Entries: 11 crystals that contain oxygen. Columns: minimum direct gaps, as calculated with MS2 in VASP. Geometries come from an earlier relaxation with PBE. Only the mean atomic mass is not computed here. It is derived from the formula.

| crystal | structure | minimum direct gap (eV) | mean atomic mass (u) |
|---|---|---|---|
| Ba2Bi2O5 | P2_1/c | 2.14 | 86 |
| TaSbO4 | Cmmm | 1.01 | 61 |
| Sr2HfSnO6 | P4/mmm | 3.20 | 57 |
| BaO2 | I4/mmm | 2.66 | 56 |
| BaTiO3 | cubic perovskite | 2.22 | 47 |
| TaAlO4 | P2/c | 4.03 | 45 |
| LaAlO3 | I4/mcm | 3.85 | 43 |
| Sr2ZrTiO6 | P4mm | 2.69 | 41 |
| LaYAl2O6 | R32 | 4.96 | 38 |
| BaCaTi2O6 | P4mm | 2.81 | 37 |
| LaScAl2O6 | R32 | 4.26 | 33 |

LaYAl2O6 has the largest minimum direct gap (4.96 eV), TaSbO4 the smallest (1.01 eV). As a rule, though not without exceptions, a crystal with a larger minimum direct gap has a lower mean atomic mass. Not every pair follows this. For TaAlO4 the minimum direct gap is 4.03 eV, for BaCaTi2O6 it is 2.81 eV, yet the mean atomic mass of TaAlO4, at 45 u, is higher than the 37 u of BaCaTi2O6. Mean minimum direct gap: 4.28 eV for the 4 crystals that contain aluminium, 2.39 eV for the rest.